This entry collects ionisation energy and electron affinity for 12 sheets that contain bismuth. None of the values is measured: I calculated all of them in GPAW with LDA. The structures used here had been relaxed beforehand with PBE, not with the method of the calculations themselves.

| crystal | ionisation energy (eV) | electron affinity (eV) |
|---|---|---|
| CaBiS2F | 5.404 | 4.6 |
| Bi5SbTe9 | 5.577 | 4.8 |
| BaCaBi2S4F2 | 5.598 | 4.8 |
| Bi2Te2Se | 5.690 | 4.9 |
| Bi6Te6Se2S | 5.692 | 4.9 |
| SnBiSbSe4 | 5.781 | 5.3 |
| BiSbSeS2 | 6.027 | 5.5 |
| Bi5SbSe9 | 6.062 | 5.4 |
| BiAsS3 | 6.376 | 5.5 |
| Bi5SbS9 | 6.411 | 5.6 |
| BiSbI2Br4 | 6.590 | 4.2 |
| BiSbBr6 | 6.827 | 4.4 |

- The electron affinity does not follow the ionisation energy in any clear way here.
- Of the crystals listed, BiSbBr6 has the highest ionisation energy, 6.827 eV, and CaBiS2F the lowest, 5.404 eV.
- Among the crystals that contain tellurium, 3 in all, the ionisation energy averages 5.653 eV. The remaining crystals average 6.120 eV.